# Calculated maximum shift of a host atom and outward shift of the neighbours of zirconium vacancies

For 10 zirconium vacancies, the maximum shift of a host atom and outward shift of the neighbours were calculated with PBE, using Quantum ESPRESSO 7.5, and the results are collected in the table.

```
crystal    crystal structure                                      defect  max. shift of a host atom (Å)  mean outward shift of neighbours (Å)
ZrW2             cubic Laves                Zr vacancy, cell of 23 atoms                           0.02                                -0.008
ZrMo2            cubic Laves                Zr vacancy, cell of 23 atoms                           0.02                                -0.013
ZrHfTiSe6                  –         Zr vacancy, sheet, cell of 35 atoms                           0.12                                -0.061
Ba2ZrTiO6              Fm-3m                Zr vacancy, cell of 39 atoms                           0.14                                 0.127
ZrTiN2                  R-3m                Zr vacancy, cell of 27 atoms                           0.14                                 0.042
Zr3N4                  Fd-3m  Zr vacancy (4-fold site), cell of 27 atoms                           0.20                                 0.200
ZrOs2               P6_3/mmc                Zr vacancy, cell of 35 atoms                           0.24                                -0.039
ZrNbO4                 P-4m2                Zr vacancy, cell of 23 atoms                           0.35                                 0.337
ZrTiO4                  Pnc2                Zr vacancy, cell of 23 atoms                           0.36                                 0.178
Zr2HfTiO8                I-4  Zr vacancy (4-fold site), cell of 23 atoms                           0.39                                 0.309
```

Averaged over the 4 crystals that contain oxygen, the maximum shift of a host atom is 0.31 Å, and over the remaining ones it is 0.12 Å. As a rule, where the maximum shift of a host atom is larger, the outward shift of the neighbours is larger too. The Zr vacancy in ZrOs2 and the Zr vacancy in Ba2ZrTiO6 go against this tendency: the Zr vacancy in ZrOs2 has the larger maximum shift of a host atom (0.24 Å against 0.14 Å), yet its outward shift of the neighbours is smaller, -0.039 Å against 0.127 Å.